**Maximum gap near the Fermi level and substitution energy across a set of point defects in crystals that contain germanium**

In the following table, 10 point defects in crystals that contain germanium are compared by their maximum gap near the Fermi level and substitution energy. These values come from calculations with PBE in VASP 6.6.1.

| crystal | crystal structure | defect | max. gap near the Fermi level (eV) | substitution energy (eV) |
|---|---|---|---|---|
| Si3Ge3N8 | Cc | Al-doped, cell of 28 atoms | 3.2 | −1.235 |
| SiGe3O8 | P2/m | Al-doped, cell of 48 atoms | 1.9 | 0.444 |
| GeSe | – | Sb-doped, sheet, cell of 36 atoms | 0.9 | 1.487 |
| ScGe2SbSe5 | – | Cd-doped, sheet, cell of 36 atoms | 0.9 | −0.402 |
| TiPtGe | half-Heusler | Ir-doped, cell of 24 atoms | 0.8 | 0.597 |
| SiGe | Cm | Al-doped, cell of 24 atoms | 0.4 | 0.554 |
| Si3Ge4 | R3m | Ga-doped, cell of 42 atoms | 0.3 | 0.313 |
| Si5Ge | P3m1 | Al-doped, cell of 36 atoms | 0.3 | 0.639 |
| Si5Ge3 | Pm | Ga-doped, cell of 32 atoms | 0.3 | 0.395 |
| Si3Ge2 | R3m | Al-doped, cell of 40 atoms | 0.2 | 0.390 |

In this table, there is no clear relation between the maximum gap near the Fermi level and the substitution energy. The largest maximum gap near the Fermi level is found for Al-doped Si3Ge3N8 and the smallest for Al-doped Si3Ge2, with values of 3.2 eV and 0.2 eV. Here the defects carry no charge, and the energies assume that atoms are exchanged with the pure elements.